**Crystals of space group I4mm: calculated elastic constant C44, Young's modulus and maximum zone-centre phonon frequency without LO shift**

For 15 crystals of space group I4mm, the table gives the elastic constant C44, Young's modulus and maximum zone-centre phonon frequency without LO shift. These values come from calculations with PET-OMat-S, carried out in UPET.

```
crystal     C44 (GPa)  Young's modulus (GPa)  max. phonon at Γ, no LO shift (cm⁻¹)
CoNiIrSi6        56.9                    126                                   377
HfTiNbN3         71.2                    310                                   629
VW2Si3Ge3       148.0                    320                                   389
AlNiCu          103.3                    109                                   302
CoNiPtSi6        42.4                    115                                   391
Ti7C3N4         163.8                    424                                   620
CoNiRu          160.9                    279                                   253
Hf2Ti2VN5       104.6                    355                                   618
Nb2VSi5Ge       149.0                    244                                   333
Hf4Ti3C3N4      149.7                    408                                   625
CoNiCu          111.5                    202                                   263
YVAl6            66.2                    145                                   331
HfPdBi           21.6                     55                                   149
HfTi3NbN5       108.9                    357                                   602
Fe2NiRu2         74.0                    163                                   262
```

The highest elastic constant C44 in the table belongs to Ti7C3N4, at 163.8 GPa, and the lowest to HfPdBi, at 21.6 GPa. The Young's modulus and the elastic constant C44 tend to move together. A higher Young's modulus usually comes with a higher elastic constant C44, but not in every case.

One exception is Hf2Ti2VN5 compared with Nb2VSi5Ge. Although the Young's modulus of Hf2Ti2VN5 is higher, at 355 GPa against 244 GPa, its elastic constant C44 of 104.6 GPa is lower than the 149.0 GPa of Nb2VSi5Ge. HfTi3NbN5 and CoNiRu also fail to follow the pattern. The values 357 GPa and 279 GPa give HfTi3NbN5 the higher Young's modulus, but HfTi3NbN5 reaches an elastic constant C44 of 108.9 GPa, which is lower than the 160.9 GPa of CoNiRu.